The table below lists the electron affinity, band gap and ionisation energy of 13 single layers, calculated with r2SCAN+rVV10 in VASP. The crystal structures used here had been relaxed beforehand with r2SCAN.

| crystal | electron affinity (eV) | band gap (eV) | ionisation energy (eV) |
|---|---|---|---|
| Zr3HfTe2Se4S2 | 4.99 | 0.4 | 5.38 |
| ZrHf3Te2Se4S2 | 4.90 | 0.4 | 5.32 |
| TiBr3 | 4.92 | 0.6 | 5.54 |
| HfSn2Se6 | 5.59 | 0.7 | 6.24 |
| Zr2Se3S | 5.17 | 1.0 | 6.18 |
| HfSe2 | 4.92 | 1.0 | 5.95 |
| Hf2Se3S | 4.96 | 1.1 | 6.10 |
| HfPtS4 | 5.28 | 1.1 | 6.43 |
| HfS2 | 5.05 | 1.7 | 6.74 |
| PbI2 | 3.79 | 2.9 | 6.70 |
| CdI2 | 3.46 | 3.2 | 6.63 |
| CdMoTeO6 | 4.76 | 3.6 | 8.34 |
| MgI2 | 2.42 | 4.3 | 6.69 |

No crystal here exceeds CdMoTeO6 in ionisation energy, and none falls below ZrHf3Te2Se4S2, whose value of 5.32 eV compares with 8.34 eV for CdMoTeO6. The band gap and the ionisation energy move largely in step, and a higher ionisation energy is found mostly among the crystals whose band gap is larger. Not every pair follows it, however. For Hf2Se3S the band gap is 1.1 eV and for HfSn2Se6 it is 0.7 eV, so Hf2Se3S has the larger band gap, but its ionisation energy of 6.10 eV is lower than the 6.24 eV found for HfSn2Se6. A similar exception holds for CdI2 compared with HfS2: with 3.2 eV against 1.7 eV, CdI2 has the larger band gap, but its ionisation energy is lower, at 6.63 eV as opposed to 6.74 eV for HfS2. Averaged over the 3 crystals that contain zirconium, the ionisation energy is 5.63 eV, against 6.54 eV for the rest.